# Table of change in volume per atom and density of states near the Fermi level for thallium-doped crystals

I calculated the change in volume per atom and density of states near the Fermi level of 8 thallium-doped crystals with r2SCAN, using the unnamed plane-wave code, and collect the results in the table below.

```
crystal    crystal structure                      defect  change in volume (%)  DOS within 0.4 eV of the Fermi level (states/eV per atom)
Sc2AlSi2              P4/mbm  Tl-doped, cell of 30 atoms                 1.591                                                      0.360
Zr3AlIn2              P4/mmm  Tl-doped, cell of 24 atoms                 1.336                                                      0.607
Mg2Pt                 I4/mcm  Tl-doped, cell of 24 atoms                 0.850                                                      0.303
ScInPdPt               F-43m  Tl-doped, cell of 32 atoms                 0.394                                                      0.460
Ge7Sn                   Amm2  Tl-doped, cell of 32 atoms                 0.277                                                      0.109
SiGeSn                  P3m1  Tl-doped, cell of 24 atoms                 0.109                                                      0.124
SrNb2PbO6              Fm-3m  Tl-doped, cell of 40 atoms                -0.140                                                      0.288
Si2Ge5Sn                P3m1  Tl-doped, cell of 32 atoms                -0.143                                                      0.075
```

At 0.607 states/eV per atom, the density of states near the Fermi level of Tl-doped Zr3AlIn2 is the highest in the table. The lowest density of states near the Fermi level, 0.075 states/eV per atom, belongs to Tl-doped Si2Ge5Sn. I observe a general tendency for the density of states near the Fermi level to be higher in crystals whose change in volume per atom is larger, with some exceptions. This does not hold for Tl-doped Ge7Sn and Tl-doped SrNb2PbO6. Although Tl-doped Ge7Sn has the larger change in volume per atom (0.277 % against -0.140 %), its density of states near the Fermi level (0.109 states/eV per atom) is lower than that of Tl-doped SrNb2PbO6 (0.288 states/eV per atom). Averaged over the 3 crystals that contain germanium, the density of states near the Fermi level is 0.103 states/eV per atom. For the other crystals the mean is 0.404 states/eV per atom.